## Computed values of density and volume per atom for crystals with the Heusler structure

The table below lists the density and volume per atom of 14 crystals with the Heusler structure, as I calculated them with MS2 in GPAW. The mean atomic mass is listed for reference and follows from the formula alone.

| crystal | density (g/cm³) | mean atomic mass (u) | volume per atom (Å³) |
|---|---|---|---|
| CrCo2Ge | 8.76 | 60.6 | 11.50 |
| Ga2RhRu | 10.64 | 85.9 | 13.40 |
| V2AlRe | 9.50 | 78.8 | 13.77 |
| LiCu2Ge | 7.00 | 51.7 | 12.26 |
| MgCu2Ge | 6.68 | 56.0 | 13.93 |
| MnAu2Sn | 13.07 | 141.9 | 18.03 |
| NaLi2Sb | 3.39 | 39.7 | 19.41 |
| LiMg2Au | 6.03 | 63.1 | 17.40 |
| Al2NiRu | 7.09 | 53.4 | 12.52 |
| Ga2CoRu | 9.90 | 74.9 | 12.56 |
| LiGa2Pd | 7.46 | 63.2 | 14.07 |
| NaLi2As | 2.87 | 27.9 | 16.18 |
| HfAu2Sn | 14.90 | 172.8 | 19.26 |
| Cu2AgGe | 9.19 | 76.9 | 13.90 |

Sorting the crystals by mean atomic mass does not bring their volume per atom into any recognisable order. A mean volume per atom of 18.23 Å³ is found for the 3 crystals that contain gold, against 13.95 Å³ for the remaining ones.